Below are the gap between filled and empty levels and maximum shift of a host atom of 15 sulfur vacancies. They were calculated, not measured. The method was PBEsol, and the program was GPAW.

| crystal | crystal structure | defect | gap between filled and empty levels (eV) | max. shift of a host atom (Å) |
|---|---|---|---|---|
| SrBiS2F | – | S vacancy (5-fold site), sheet, cell of 19 atoms | 0.000 | 0.88 |
| As2S3 | – | S vacancy (site 2 of 2), sheet, cell of 29 atoms | 1.861 | 0.82 |
| MnCd4S5 | R3m | S vacancy (site 1 of 5), cell of 29 atoms | 0.349 | 0.68 |
| ZnS | P6_3mc | S vacancy (site 1 of 2), cell of 31 atoms | 1.664 | 0.55 |
| Zn6TeSeS4 | P3m1 | S vacancy (site 1 of 4), cell of 35 atoms | 0.335 | 0.55 |
| GeS | R3m | S vacancy, cell of 31 atoms | 0.256 | 0.45 |
| In2CS | R3m | S vacancy, cell of 27 atoms | 0.303 | 0.29 |
| Pb2TeS | P4/mmm | S vacancy, cell of 31 atoms | 0.000 | 0.20 |
| Ge3TeSeS | P3m1 | S vacancy, cell of 23 atoms | 0.000 | 0.16 |
| B2CS | R3m | S vacancy, cell of 27 atoms | 1.583 | 0.16 |
| Ge2TeS | R3m | S vacancy, cell of 27 atoms | 0.000 | 0.14 |
| W3SeS5 | – | S vacancy (site 5 of 5), sheet, cell of 26 atoms | 1.223 | 0.08 |
| NaCrS2 | R-3m | S vacancy, cell of 27 atoms | 0.230 | 0.04 |
| Na2S | antifluorite | S vacancy, cell of 47 atoms | 1.048 | 0.04 |
| CaS | rock salt | S vacancy, cell of 31 atoms | 0.114 | 0.01 |

The gap between filled and empty levels and the maximum shift of a host atom show no clear relation in this table. Taken together, the 4 crystals that contain tellurium average 0.084 eV in gap between filled and empty levels. The remaining crystals average 0.785 eV.